## Crystals of space group I4/m that contain oxygen: band gap and lattice parameter a

For 9 crystals of space group I4/m that contain oxygen, we calculated band gap and lattice parameter a with PBEsol, using SIESTA 5.4.2. The results are given in the following table.

| crystal | band gap (eV) | a (Å) |
|---|---|---|
| Li4WO4 | 0.000 | 7.5935 |
| Ba2CaMoO6 | 2.116 | 5.8852 |
| Sr2ZrTiO6 | 2.639 | 5.6133 |
| Sr2NbRuO6 | 0.000 | 5.5794 |
| Sr2MgReO6 | 0.000 | 5.5531 |
| ZnGa2GeO6 | 0.272 | 5.5467 |
| Sr2CoReO6 | 0.000 | 5.5091 |
| ZnAl2GeO6 | 0.611 | 5.5075 |
| ZnIn2GeO6 | 0.231 | 5.4592 |

The lattice parameter a ranges from 5.4592 Å for ZnIn2GeO6 to 7.5935 Å for Li4WO4. Comparing the lattice parameter a with the band gap across the table reveals no consistent pattern. The series ZnAl2GeO6 5.5075 Å, ZnGa2GeO6 5.5467 Å, ZnIn2GeO6 5.4592 Å replaces one element by the next one down the same group, and the lattice parameter a does not change in a single direction.